We calculated the mean nearest-neighbour distance and density of 13 crystals that contain tellurium with PET-OMAD-S, using UPET, and list them in the table. Unlike the other columns, the mean atomic mass is not calculated but taken from the chemical formula.

```
crystal      structure  mean nearest-neighbour distance (Å)  density (g/cm³)  mean atomic mass (u)
Pb4TeS3             Cc                               2.9690              7.9                 131.6
Cd3HgTe2Se2         Pm                               2.6855              6.3                 118.9
ZnCd3Te4          P3m1                               2.7451              5.8                 114.1
K3LaY2Te6         C2/m                               3.1761              4.7                 100.0
NaTeH6O6F           R3                               1.2081              3.2                  18.1
Mg4Te2SeS         Pmm2                               2.5802              3.4                  57.9
Ge3SnTe4          C2/m                               2.9698              6.5                 105.9
ZnCdTe2           R-3m                               2.8769              7.3                 108.2
Zn3Cd3Te5S          Cm                               2.5937              5.7                 100.3
MgHg2Te3          P3m1                               2.8081              6.5                 134.7
LiBiTe2           R-3m                               3.0185              6.9                 117.8
ZnCuAgSnTe4       Aem2                               2.6021              6.0                 108.2
CdHg3Te4         P-43m                               2.8192              7.4                 153.1
```

The mean atomic mass and the density largely go together: a higher mean atomic mass usually comes with a higher density. Not every pair fits, however. Compared with ZnCdTe2, Cd3HgTe2Se2 has the higher mean atomic mass, 118.9 u against 108.2 u, and still its density of 6.3 g/cm³ is lower than the 7.3 g/cm³ of ZnCdTe2. The atoms of Cd3HgTe2Se2 are heavier than those of ZnCdTe2, yet Cd3HgTe2Se2 is the less dense crystal. The reason is its volume per atom of 31.2 Å³, compared with 24.7 Å³ for ZnCdTe2, since density is the mean atomic mass divided by this volume. The same departure appears when ZnCd3Te4 is set against Ge3SnTe4, since ZnCd3Te4 has the higher mean atomic mass of the two (114.1 u versus 105.9 u) while its density is lower, at 5.8 g/cm³ as opposed to 6.5 g/cm³. Comparing ZnCd3Te4 with Ge3SnTe4, the heavier atoms of ZnCd3Te4 would by themselves raise its density, but they occupy more room, 32.7 Å³ per atom against 26.9 Å³. As density is the mean atomic mass over the volume per atom, this difference in volume is what makes ZnCd3Te4 the less dense of the two.